**Computed ionisation energy, electron affinity and band gap of selected films with (001) faces that contain oxygen**

This table holds calculated ionisation energy, electron affinity and band gap for 14 films with (001) faces that contain oxygen. The calculations used LDA as implemented in CP2K. Structures: relaxed with PBEsol before these calculations.

```
crystal,crystal structure,film,ionisation energy (eV),electron affinity (eV),band gap (eV)
SiGeO4(001),P2_1,7.0 Å,8.2,5.5,2.69
BiVO4(001),I4_1/a,11.6 Å,7.5,5.4,2.08
Al2Ga2SiO8(001),C2/m,14.9 Å,7.0,5.3,1.70
TiGe2O6(001),C2,5.8 Å,7.6,5.3,2.28
PbGeO3(001),C2/m,20.1 Å,5.6,4.5,1.09
SiGeN2O(001),P2_1,19.2 Å,6.8,4.0,2.83
YCrO3(001),Pnma,10.4 Å,4.2,3.9,0.35
NaScSi2O6(001),C2/c,10.3 Å,5.9,3.8,2.15
ZrO2(001),P2_1/c,5.2 Å,7.5,3.7,3.79
ZrSO(001),P2_13,5.7 Å,5.8,3.5,2.22
PbSO3(001),Pnma,10.2 Å,6.2,3.0,3.23
Mg2ZnO3(001),I4/mmm,19.0 Å,4.6,2.6,2.04
Sc2SnO5(001),Cmcm,5.2 Å,5.1,2.2,2.85
CaMgO4(001),P2_1/c,7.7 Å,4.8,1.8,2.92
```

CaMgO4(001) sits at the bottom in electron affinity with 1.8 eV. SiGeO4(001) sits at the top with 5.5 eV. A larger electron affinity mostly goes with a higher ionisation energy in this table.

Compare PbGeO3(001) and ZrO2(001): electron affinity 4.5 eV against 3.7 eV, ionisation energy 5.6 eV against 7.5 eV. Despite the larger electron affinity, PbGeO3(001) has the lower ionisation energy. YCrO3(001) and PbSO3(001) also go against the tendency. The electron affinity of YCrO3(001) is larger (3.9 eV vs. 3.0 eV), but its ionisation energy (4.2 eV) is lower than that of PbSO3(001) (6.2 eV). Mean electron affinity: 4.8 eV for the 4 crystals that contain germanium, 3.5 eV for the rest.